Longitudinal speed of sound and formation energy of crystals that contain barium

The table lists longitudinal speed of sound and formation energy for 13 crystals that contain barium, calculated at the PET-OMat-S level with UPET 0.3.1. Mean atomic masses derive from the chemical formulas, not from the calculations.

| crystal | mean atomic mass (u) | longitudinal speed of sound (km/s) | formation energy (eV/atom) |
|---|---|---|---|
| Ba2Sr2TeSe3 (P4mm) | 101.80 | 3.70 | -1.939 |
| BaTiAg2S4 (I222) | 66.15 | 3.50 | -1.081 |
| Ba2SrCaLi4Bi4 (C2/m) | 105.50 | 3.15 | -0.809 |
| BaHfCCl (R3m) | 90.82 | 4.09 | -0.864 |
| BaSr3Pb4 (Cm) | 153.62 | 2.60 | -0.564 |
| Ba3Cu2As4 (C2/m) | 93.20 | 3.55 | -0.712 |
| Ba2Sr2TeSe3 (P4/mmm) | 101.80 | 3.73 | -1.939 |
| BaFeHgAs2 (I-4m2) | 108.72 | 3.08 | -0.270 |
| BaAl3Cu (I4mm) | 56.36 | 4.72 | -0.220 |
| BaSrCd4Si4 (Cm) | 78.69 | 3.74 | -0.154 |
| BaZrPI (R3m) | 96.61 | 3.56 | -1.081 |
| Ba2CaN2 (I4/mmm) | 68.55 | 3.88 | -0.295 |
| CsBaBr3 (Pnma) | 101.99 | 2.36 | -2.183 |

The longitudinal speed of sound is highest for BaAl3Cu, at 4.72 km/s, and lowest for CsBaBr3, at 2.36 km/s. Where the mean atomic mass is higher, the longitudinal speed of sound is usually lower. One departure: Ba2Sr2TeSe3 (P4/mmm) exceeds BaTiAg2S4 in mean atomic mass (101.80 u against 66.15 u), while its longitudinal speed of sound of 3.73 km/s is higher than the 3.50 km/s of BaTiAg2S4. Despite similar mean atomic masses, 101.80 u and 101.99 u, the longitudinal speed of sound of Ba2Sr2TeSe3 (P4mm) (3.70 km/s) differs clearly from that of CsBaBr3 (2.36 km/s).